### Volume per atom and Fermi velocity of crystals of space group P4/mmm: calculated values

Below are calculated values of volume per atom and Fermi velocity for 9 crystals of space group P4/mmm. All calculations used MS2 in GPAW 26.7.0.

```
crystal  volume per atom (Å³)  mean Fermi velocity (×10⁵ m/s)
Al2Pt                    17.5                           7.990
PtRh                     14.3                           4.040
TaCo2Ir                  12.7                           3.803
NbCo2Ir                  12.7                           3.836
Al2Rh                    16.8                           7.402
NiCu                     10.7                           3.409
TaAu                     17.0                           6.303
ZnNiCu2                  11.4                           6.469
TiCo2Ir                  12.2                           3.438
```

Sorting by volume per atom shows a tendency: a larger volume per atom is usually paired with a higher Fermi velocity. The tendency does not hold for TaCo2Ir and ZnNiCu2. Although TaCo2Ir has the larger volume per atom, 12.7 Å³ against 11.4 Å³, its Fermi velocity of 3.803 ×10⁵ m/s is lower than the 6.469 ×10⁵ m/s of ZnNiCu2. Al2Pt has the largest volume per atom in the table, 17.5 Å³, and NiCu the smallest, 10.7 Å³.